## Crystals that contain fluorine: reflectance at 589 nm, energy of the first bright exciton and exciton binding energy

Below are 6 crystals that contain fluorine with their reflectance at 589 nm, energy of the first bright exciton and exciton binding energy. We computed them with G0W0+BSE, using VASP 6.6.1. All crystal structures had been relaxed with HSE06 before these calculations.

\begin{tabular}{lrrrr}
\hline
crystal & structure & reflectance at 589 nm (\%) & first bright exciton (eV) & binding energy of the lowest direct exciton (eV) \\
\hline
KCdF3 & cubic perovskite & 4 & 6.6 & 1.51 \\
RbCdF3 & cubic perovskite & 4 & 6.6 & 1.35 \\
CsCdF3 & cubic perovskite & 5 & 6.4 & 1.12 \\
NaCdF3 & cubic perovskite & 3 & 6.2 & 1.62 \\
NbTlF8 & Amm2 & 7 & 3.5 & 1.18 \\
TaTlF8 & Amm2 & 7 & 3.4 & 1.16 \\
\hline
\end{tabular}

Of all crystals here, NaCdF3 has the largest exciton binding energy (1.62 eV) and CsCdF3 the smallest exciton binding energy (1.12 eV). In most cases, the crystal with the higher reflectance at 589 nm has the smaller exciton binding energy.

NbTlF8 is an exception. Its reflectance at 589 nm is higher than that of CsCdF3 (7 % against 5 %), but its exciton binding energy is larger (1.18 eV against 1.12 eV). The series NaCdF3 1.62 eV, KCdF3 1.51 eV, RbCdF3 1.35 eV, CsCdF3 1.12 eV shows the exciton binding energy decreasing steadily down the group.